Data set: elastic constant C11 and longitudinal speed of sound of crystals that contain indium

The table below collects the elastic constant C11 and longitudinal speed of sound for 13 crystals that contain indium. Every value comes from a GFN1-xTB calculation carried out in tblite.

```
crystal,structure,C11 (GPa),longitudinal speed of sound (km/s)
Al2GaIn3P6,P3m1,110.5,5.384
AlIn2As2P5,R3m,107.8,4.107
AlIn4P5,R3m,105.8,4.961
Al2InAs2P,I-4m2,100.6,4.594
In3AsP2,P3m1,94.7,4.280
In5As2P3,I-4m2,93.2,4.188
In3As2P,I-4m2,84.2,3.887
Ga3InAs4,P-43m,83.8,4.173
In4As3P,R3m,80.8,3.787
In4SbP3,I-42m,80.5,4.194
In2AsP,I-42d,76.5,4.092
In7As6P,R3,75.8,3.646
In4As3P,I-42m,70.2,3.807
```

- The elastic constants C11 and longitudinal speeds of sound in the table broadly rise together, so that a crystal with a higher elastic constant C11 usually also has a higher longitudinal speed of sound.
- An example that runs the other way is AlIn2As2P5, whose elastic constant C11 of 107.8 GPa is higher than the 94.7 GPa of In3AsP2, while its longitudinal speed of sound, 4.107 km/s, is lower than the 4.280 km/s found for In3AsP2.
- Another case of this kind involves In3As2P and In4SbP3. With 84.2 GPa, the elastic constant C11 of In3As2P is higher than the 80.5 GPa found for In4SbP3, and yet the longitudinal speed of sound of In3As2P (3.887 km/s) is lower than that of In4SbP3 (4.194 km/s).
- The 10 crystals that contain arsenic have a mean longitudinal speed of sound of 4.056 km/s, compared with 4.846 km/s for the rest.
- The longitudinal speed of sound is highest for Al2GaIn3P6, with 5.384 km/s, and lowest for In7As6P, with 3.646 km/s.